### Computed change in volume per atom and density of states near the Fermi level across point defects in crystals that contain silicon

Calculated change in volume per atom and density of states near the Fermi level are given for 10 point defects in crystals that contain silicon, using PBEsol as implemented in VASP 6.6.1.

```
crystal,crystal structure,defect,change in volume (%),DOS within 0.4 eV of the Fermi level (states/eV per atom)
RuSi,CsCl type,"In-doped, cell of 32 atoms",1.84,0.2
ZrTi2PdSi4,Pm,6.25% Ge,0.61,0.5
SrSi2,I4_1/amd,"La-doped, cell of 30 atoms",-0.44,0.3
PtSi,Pnma,"As-doped, cell of 32 atoms",1.05,0.3
NiSi2,fluorite,12.5% Cu,1.65,0.3
Si3Sn2C,P3m1,"Co-doped, cell of 24 atoms",-2.83,0.3
TiNbSi4,Amm2,12.5% Ge,1.50,0.4
LaRuSi,P4/nmm,"Cu-doped, cell of 24 atoms",-1.01,0.6
Zr3Ti2Si3,P6_3/mcm,"Hf-doped, cell of 32 atoms",1.02,0.6
Ti3Co3SiGe2,P-62m,16.7% Ru,1.99,0.8
```

The largest change in volume per atom in the table belongs to Ti3Co3SiGe2 with 16.7% Ru (1.99 %), the smallest to Co-doped Si3Sn2C (-2.83 %). In this set, density of states near the Fermi level and change in volume per atom appear unrelated.